# Results for films with (10-10) faces: surface energy and mean nearest-neighbour distance

We calculated the surface energy and mean nearest-neighbour distance of 13 films with (10-10) faces with PET-MAD-S 1.6, using UPET 0.3.1, and the results are given below.

| crystal | crystal structure | film | surface energy (J/m²) | mean nearest-neighbour distance (Å) |
|---|---|---|---|---|
| V2WC3(10-10) | P-62c | 8.5 Å | 3.634 | 2.0537 |
| NbAl2Ru3(10-10) | P-3m1 | 7.5 Å | 2.932 | 2.5583 |
| AlAgO2(10-10) | P6_3/mmc | 5.0 Å | 0.944 | 1.9026 |
| Mg5Pb(10-10) | P-62m | 14.5 Å | 0.771 | 3.1429 |
| LiAg(10-10) | NiAs type | 12.7 Å | 0.749 | 2.7158 |
| SrMg2(10-10) | P6_3/mmc | 11.2 Å | 0.577 | 3.3162 |
| InAs(10-10) | wurtzite | 18.7 Å | 0.502 | 2.6223 |
| CdPbS2(10-10) | R-3m | 3.5 Å | 0.495 | 2.5095 |
| CdS(10-10) | P6_3mc | 3.6 Å | 0.355 | 2.4465 |
| Cd3Hg3TeSe2S3(10-10) | P31m | 6.4 Å | 0.272 | 2.4958 |
| Cd3TeSe2(10-10) | P6_3mc | 11.4 Å | 0.262 | 2.6516 |
| Zn6As3BrCl2(10-10) | P31m | 18.5 Å | 0.168 | 2.3752 |
| GaInS3(10-10) | R32 | 5.6 Å | 0.094 | 2.2931 |

No clear relation between surface energy and mean nearest-neighbour distance showed up in this table. The smallest mean nearest-neighbour distance in the table belonged to AlAgO2(10-10) (1.9026 Å), the largest to SrMg2(10-10) (3.3162 Å).